# Defect formation energy, outward shift of the neighbours and maximum shift of a host atom across point defects in crystals that contain arsenic

We calculate the defect formation energy, outward shift of the neighbours and maximum shift of a host atom of 10 point defects in crystals that contain arsenic with PBE, using VASP 6.6.1, and collect the results in the table below.

```json
[
  {"crystal": "GaIn4As2P3", "crystal structure": "Cm", "defect": "P-on-As antisite (site 2 of 2), cell of 30 atoms", "defect formation energy (eV)": -0.03, "mean outward shift of neighbours (Å)": -0.067, "max. shift of a host atom (Å)": 0.07},
  {"crystal": "InPt5As", "crystal structure": "P4/mmm", "defect": "In-on-As antisite, cell of 28 atoms", "defect formation energy (eV)": 0.80, "mean outward shift of neighbours (Å)": 0.097, "max. shift of a host atom (Å)": 0.10},
  {"crystal": "In3AsN2", "crystal structure": "P6_3mc", "defect": "As-on-In antisite (next to 4 N), cell of 36 atoms", "defect formation energy (eV)": 2.00, "mean outward shift of neighbours (Å)": -0.041, "max. shift of a host atom (Å)": 0.25},
  {"crystal": "In3AsPN", "crystal structure": "P3m1", "defect": "P-on-N antisite, cell of 24 atoms", "defect formation energy (eV)": -1.60, "mean outward shift of neighbours (Å)": 0.243, "max. shift of a host atom (Å)": 0.27},
  {"crystal": "Li3As", "crystal structure": "P6/mmm", "defect": "Li vacancy (6-fold site), cell of 31 atoms", "defect formation energy (eV)": 1.04, "mean outward shift of neighbours (Å)": -0.094, "max. shift of a host atom (Å)": 0.29},
  {"crystal": "Al2AsP", "crystal structure": "P3m1", "defect": "As vacancy, +1.2% biaxial strain in the (0001) plane, cell of 35 atoms", "defect formation energy (eV)": 4.03, "mean outward shift of neighbours (Å)": -0.191, "max. shift of a host atom (Å)": 0.29},
  {"crystal": "Al2In3As3P2", "crystal structure": "R3m", "defect": "In-on-P antisite (next to 1 Al and 3 In), cell of 30 atoms", "defect formation energy (eV)": 2.88, "mean outward shift of neighbours (Å)": 0.192, "max. shift of a host atom (Å)": 0.33},
  {"crystal": "AlIn3AsP3", "crystal structure": "R3m", "defect": "Al vacancy, cell of 31 atoms", "defect formation energy (eV)": 4.60, "mean outward shift of neighbours (Å)": -0.101, "max. shift of a host atom (Å)": 0.34},
  {"crystal": "GaIn2As2P", "crystal structure": "Cm", "defect": "Ga vacancy (next to 4 As), cell of 23 atoms", "defect formation energy (eV)": 3.16, "mean outward shift of neighbours (Å)": -0.160, "max. shift of a host atom (Å)": 0.43},
  {"crystal": "Na2Re2AsP", "crystal structure": "P4mm", "defect": "As vacancy, +3% biaxial strain in the (001) plane, cell of 23 atoms", "defect formation energy (eV)": 3.08, "mean outward shift of neighbours (Å)": -0.276, "max. shift of a host atom (Å)": 0.51}
]
```

In most cases, the crystal with the higher defect formation energy also has the larger maximum shift of a host atom. The In-on-As antisite in InPt5As departs from this trend: its defect formation energy is higher than that of the P-on-N antisite in In3AsPN (0.80 eV against -1.60 eV), yet its maximum shift of a host atom is smaller (0.10 Å against 0.27 Å). Crystals that contain aluminium, 3 in number, reach a mean defect formation energy of 3.84 eV, while the others reach 1.21 eV. All defects are neutral, and their energies refer to atoms exchanged with the pure elements.